Below are 12 point defects in crystals that contain boron with their maximum atomic spin moment, gap between filled and empty levels and defect formation energy, all calculated with r2SCAN using VASP.

| crystal | crystal structure | defect | max. spin moment of an atom (μB) | gap between filled and empty levels (eV) | defect formation energy (eV) |
|---|---|---|---|---|---|
| LuScB2O6 | R-3 | Lu vacancy, cell of 39 atoms | 0.30 | 0.00 | 15.57 |
| RbBe2BO3F2 | R32 | B vacancy, cell of 35 atoms | 0.76 | 0.00 | 12.10 |
| BPO4 | I-4 | B vacancy, cell of 47 atoms | 0.53 | 1.04 | 11.91 |
| InBO3 | R-3c | B vacancy, cell of 39 atoms | 0.80 | 0.75 | 11.13 |
| GaBO3 | R-3c | Ga vacancy, cell of 39 atoms | 0.30 | 0.00 | 11.03 |
| BAsO4 | I-4 | B vacancy, cell of 29 atoms | 0.41 | 2.03 | 10.67 |
| RbMgBO3 | P6_3/mmc | Mg vacancy, cell of 35 atoms | 0.13 | 0.00 | 5.77 |
| B4C | R-3m | B vacancy (next to 5 B and 1 C), cell of 59 atoms | 0.15 | 0.44 | 4.47 |
| Al5B2P7 | Imm2 | P vacancy (next to 2 B), cell of 27 atoms | 0.16 | 0.00 | 4.23 |
| AlBN2 | Pmc2_1 | H interstitial, cell of 65 atoms | 0.29 | 1.59 | 3.38 |
| BAs | – | B vacancy, sheet, cell of 31 atoms | 0.29 | 0.00 | 2.95 |
| BSbO4 | I-4 | Li interstitial, cell of 25 atoms | 0.23 | 0.51 | -2.76 |

The Lu vacancy in LuScB2O6 has the highest defect formation energy in the table, 15.57 eV. The Li interstitial in BSbO4 has the lowest defect formation energy, -2.76 eV. As a tendency, the defect formation energy is higher where the maximum atomic spin moment is larger. The B vacancy in BAs and the Mg vacancy in RbMgBO3 go against it. Although the maximum atomic spin moment of the B vacancy in BAs (0.29 μB) is larger than that of the Mg vacancy in RbMgBO3 (0.13 μB), its defect formation energy (2.95 eV) is lower than the 5.77 eV of the Mg vacancy in RbMgBO3. For the 8 crystals that contain oxygen, the mean defect formation energy is 9.43 eV. For the rest it is 3.76 eV. Defect energies here are for neutral defects, with atoms exchanged with the pure elements.